Elastic constant C11, heat capacity at 300 K and shear modulus computed for crystals of two elements

The following table gives calculated values of elastic constant C11, heat capacity at 300 K and shear modulus for 15 crystals of two elements. All calculations used PET-OMAD-S and were run in UPET 0.3.1.

```json
[
  {"crystal": "SiPb2", "structure": "fluorite", "C11 (GPa)": 63, "isobaric heat capacity at 300 K (J/(K·mol of atoms))": 25.4, "shear modulus (GPa)": 5},
  {"crystal": "NaZn2", "structure": "cubic Laves", "C11 (GPa)": 66, "isobaric heat capacity at 300 K (J/(K·mol of atoms))": 25.7, "shear modulus (GPa)": 22},
  {"crystal": "SnS2", "structure": "Fd-3m", "C11 (GPa)": 69, "isobaric heat capacity at 300 K (J/(K·mol of atoms))": 22.8, "shear modulus (GPa)": 29},
  {"crystal": "SiO2", "structure": "I-42d", "C11 (GPa)": 81, "isobaric heat capacity at 300 K (J/(K·mol of atoms))": 15.3, "shear modulus (GPa)": 29},
  {"crystal": "CuSe2", "structure": "Pa-3", "C11 (GPa)": 99, "isobaric heat capacity at 300 K (J/(K·mol of atoms))": 24.4, "shear modulus (GPa)": 23},
  {"crystal": "InAg3", "structure": "Cu3Au type", "C11 (GPa)": 109, "isobaric heat capacity at 300 K (J/(K·mol of atoms))": 25.1, "shear modulus (GPa)": 21},
  {"crystal": "InCu3", "structure": "Cu3Au type", "C11 (GPa)": 141, "isobaric heat capacity at 300 K (J/(K·mol of atoms))": 25.0, "shear modulus (GPa)": 39},
  {"crystal": "HfAu2", "structure": "I4/mmm", "C11 (GPa)": 178, "isobaric heat capacity at 300 K (J/(K·mol of atoms))": 25.0, "shear modulus (GPa)": 36},
  {"crystal": "TaAl3", "structure": "I4/mmm", "C11 (GPa)": 209, "isobaric heat capacity at 300 K (J/(K·mol of atoms))": 22.9, "shear modulus (GPa)": 83},
  {"crystal": "Zr3Au", "structure": "Pm-3n", "C11 (GPa)": 221, "isobaric heat capacity at 300 K (J/(K·mol of atoms))": 24.4, "shear modulus (GPa)": 60},
  {"crystal": "AlRu", "structure": "NiAs type", "C11 (GPa)": 232, "isobaric heat capacity at 300 K (J/(K·mol of atoms))": 22.9, "shear modulus (GPa)": 55},
  {"crystal": "NbNi3", "structure": "I4/mmm", "C11 (GPa)": 306, "isobaric heat capacity at 300 K (J/(K·mol of atoms))": 23.6, "shear modulus (GPa)": 99},
  {"crystal": "Be5Pd", "structure": "F-43m", "C11 (GPa)": 312, "isobaric heat capacity at 300 K (J/(K·mol of atoms))": 17.7, "shear modulus (GPa)": 120},
  {"crystal": "ReSi", "structure": "P2_13", "C11 (GPa)": 325, "isobaric heat capacity at 300 K (J/(K·mol of atoms))": 22.3, "shear modulus (GPa)": 96},
  {"crystal": "Be5Pt", "structure": "F-43m", "C11 (GPa)": 371, "isobaric heat capacity at 300 K (J/(K·mol of atoms))": 17.4, "shear modulus (GPa)": 143}
]
```

The heat capacity at 300 K is highest for NaZn2 and lowest for SiO2, at 25.7 J/(K·mol of atoms) and 15.3 J/(K·mol of atoms) respectively. Crystals with a higher heat capacity at 300 K tend to have a lower shear modulus. The trend does not hold for every pair. NbNi3 has the higher heat capacity at 300 K (23.6 J/(K·mol of atoms) against 15.3 J/(K·mol of atoms)), yet its shear modulus is higher than that of SiO2 (99 GPa against 29 GPa). Another counterexample follows from the values for Zr3Au and SnS2. The heat capacity at 300 K is 24.4 J/(K·mol of atoms) for Zr3Au and 22.8 J/(K·mol of atoms) for SnS2, and the shear modulus is 60 GPa for Zr3Au and 29 GPa for SnS2, so Zr3Au has the higher heat capacity at 300 K but its shear modulus is higher.